# Films with (0001) faces: work function and mean nearest-neighbour distance

Below are the work function and mean nearest-neighbour distance of 8 films with (0001) faces. All values come from calculations with PBEsol in Quantum ESPRESSO 7.5.

```
crystal	crystal structure	film	work function (eV)	mean nearest-neighbour distance (Å)
Rh(0001)	–	11 Å, Rh at the surface	5.366	2.640
Au(0001)	hcp	4.8 Å	5.531	2.859
TiCoO3(0001)	R-3	9.2 Å	4.780	1.879
Tc(0001)	hcp	4.4 Å	4.826	2.521
Co2Rh3(0001)	–	11 Å, Co at the surface	4.846	2.539
Zr3Ti2(0001)	–	13 Å, Ti at the surface	3.987	2.941
NiRh2Si2(0001)	–	10 Å, Ni at the surface	4.617	2.347
Cd(0001)	hcp	16.9 Å	4.009	2.939
```

The mean nearest-neighbour distance gives no clear indication of the work function here. Among these crystals, Zr3Ti2(0001) has the largest mean nearest-neighbour distance, at 2.941 Å, while TiCoO3(0001) has the smallest, at 1.879 Å.